Table: minimum direct gap and ionisation energy for sheets that contain oxygen

The table lists minimum direct gap and ionisation energy for 8 sheets that contain oxygen, calculated with LDA in GPAW. These calculations use structures relaxed earlier with r2SCAN+rVV10.

| crystal | form | minimum direct gap (eV) | ionisation energy (eV) |
|---|---|---|---|
| MoO3 | 2 layers | 2.650 | 8.7 |
| SnO | single layer | 2.844 | 5.7 |
| GeO | 5 layers | 1.197 | 5.1 |
| CdH2O2 | 2 layers | 1.907 | 4.5 |
| HfSnO3 | 2 layers | 3.329 | 5.2 |
| SnPHO3 | single layer | 4.101 | 6.2 |
| B2O3 | 2 layers | 5.271 | 7.4 |
| PbO | 2 layers | 2.590 | 5.1 |

Across the table, ionisation energies and minimum direct gaps mostly rise together. Compare MoO3 with HfSnO3: the ionisation energy of MoO3 is higher at 8.7 eV (against 5.2 eV), but its minimum direct gap of 2.650 eV is smaller than the 3.329 eV of HfSnO3.

The highest ionisation energy belongs to MoO3 (8.7 eV), the lowest to CdH2O2 (4.5 eV). With almost equal ionisation energies (5.1 eV and 5.2 eV), GeO and HfSnO3 still differ clearly in minimum direct gap: 1.197 eV against 3.329 eV.